Maximum atomic spin moment and density of states near the Fermi level of single layers

For 11 single layers, the maximum atomic spin moment and density of states near the Fermi level were calculated with PBE using FLEUR MaX-R8.1 and are given below. Before the present calculations, all structures had been relaxed using PBEsol.

| crystal | max. spin moment of an atom (μB) | DOS within 0.2 eV of the Fermi level (states/eV per atom) |
|---|---|---|
| ZrVS4 | 0.910 | 0.5 |
| Fe2AsCl | 2.295 | 0.5 |
| VMn2SbS5 | 4.149 | 0.5 |
| MnPTe3 | 1.841 | 0.7 |
| FeCoO4 | 1.957 | 0.6 |
| HfVSe4 | 1.137 | 0.4 |
| VSeS | 0.765 | 0.4 |
| NiSe | 0.594 | 1.3 |
| CoPtBr4 | 2.195 | 1.1 |
| VSnSe4 | 0.800 | 0.5 |
| CuBr2 | 0.000 | 1.8 |

The maximum atomic spin moment ranges from 0.000 μB for CuBr2 to 4.149 μB for VMn2SbS5. No consistent connection is found here between density of states near the Fermi level and maximum atomic spin moment. A mean maximum atomic spin moment of 0.824 μB is found for the 4 crystals that contain selenium. The others average 1.907 μB.